## Table of density of states near the Fermi level and work function for films that contain tungsten

The following 8 films that contain tungsten are shown with density of states near the Fermi level and work function. The calculations used rev-vdW-DF2 and were run in CP2K 2026.2. The structures were not relaxed with the method used here. They were relaxed with r2SCAN first.

```
crystal,crystal structure,film,DOS within 0.2 eV of the Fermi level (states/eV per atom),work function (eV)
TiW(100),Cmmm,11.0 Å,1.29,3.76
WMo5(100),C2/m,15.4 Å,0.67,4.42
W2MoSi4Ge2(100),Fmm2,6.9 Å,0.66,4.55
WMoN2(11-20),P-6m2,8.5 Å,0.50,4.69
Ta5RuW4(110),P4/mmm,4.5 Å,1.32,4.88
TaW(010),P2/m,15.9 Å,0.83,4.95
RhW(100),Pmma,11.0 Å,0.81,5.16
Ir3W(0001),P6_3/mmc,8.8 Å,0.74,5.64
```

Of these crystals, Ir3W(0001) has the largest work function, at 5.64 eV. TiW(100) has the smallest work function, at 3.76 eV. The work function does not follow the density of states near the Fermi level in any clear way.